This entry collects calculated values of the band gap and electron affinity for 11 films with (100) faces. All calculations were carried out in SIESTA 5.4.2 at the PBEsol level. The calculations start from structures that had already been relaxed at the r2SCAN level.

| crystal | crystal structure | film | band gap (eV) | electron affinity (eV) |
|---|---|---|---|---|
| Cu2SiTe3(100) | Imm2 | 4.2 Å | 0.870 | 3.79 |
| NaNiO2(100) | C2/m | 5.0 Å | 0.208 | 6.13 |
| BaZrS3(100) | Pnma | 14.2 Å | 1.147 | 4.65 |
| YSc4N5(100) | C2/m | 13.9 Å | 0.266 | 3.34 |
| Sc2O3(100) | C2/m | 11.3 Å | 3.682 | 2.78 |
| Pb2SeS(100) | P4/nmm | 6.4 Å | 0.729 | 3.81 |
| HfO2(100) | Pca2_1 | 5.2 Å | 4.064 | 3.22 |
| Si2Ge3Sn(100) | Pmn2_1 | 8.1 Å, H-capped | 1.214 | 3.26 |
| CdBiS2Br(100) | C2/m | 19.9 Å | 0.789 | 4.14 |
| CO2(100) | P4_12_12 | 4.0 Å | 4.681 | 3.36 |
| YOF(100) | P4/nmm | 7.6 Å | 4.412 | 0.75 |

- For most pairs of crystals in the table, the one with the larger electron affinity has the smaller band gap.
- BaZrS3(100) and YSc4N5(100) illustrate that the relation is not strict: BaZrS3(100) has the larger electron affinity of the two (4.65 eV against 3.34 eV), yet the larger band gap (1.147 eV against 0.266 eV).
- For HfO2(100) and Si2Ge3Sn(100) the electron affinity is nearly identical (3.22 eV and 3.26 eV), while the band gap differs noticeably (4.064 eV and 1.214 eV).
- At the upper end of the electron affinity values stands NaNiO2(100), with 6.13 eV. At the lower end stands YOF(100), with 0.75 eV.